# Results for crystals that contain hafnium: effective electron mass, elastic constant C44 and elastic constant C11

The effective electron mass, elastic constant C44 and elastic constant C11 of 9 crystals that contain hafnium were computed at the PBEsol level with the unnamed code. The table below collects the results.

```
crystal                    electron mass (mₑ)  C44 (GPa)  C11 (GPa)
Cs4HfGeCl12 (R-3m)                        1.1        5.4       19.9
HfZnCu2Se4 (I-4)                          0.5       18.5       85.0
Hf3Si3N8 (P-6)                            0.4       29.8      213.2
Mg2HfTiO6 (P4/mmm)                        0.3       58.5      290.1
ZrHfGe2O8 (I-4)                           0.8       76.2      415.2
Hf2CoCuGe2 (R3m)                          0.5       80.2      262.3
SrHfO3 (cubic perovskite)                 0.5       80.8      365.4
Ba3Hf2SnO9 (P4/mmm)                       0.4       92.8      321.5
HfGe5N8 (R-3m)                            0.2      126.2      433.6
```

As a tendency, the elastic constant C11 was higher for crystals with a higher elastic constant C44. Ba3Hf2SnO9 was an exception when compared with ZrHfGe2O8. Its elastic constant C44 was higher, 92.8 GPa against 76.2 GPa, and yet its elastic constant C11 was lower, 321.5 GPa against 415.2 GPa. HfGe5N8 had the highest elastic constant C11 in the table (433.6 GPa), and Cs4HfGeCl12 had the lowest elastic constant C11 (19.9 GPa). The calculations did not settle whether every crystal listed can be made. Some are known only on paper.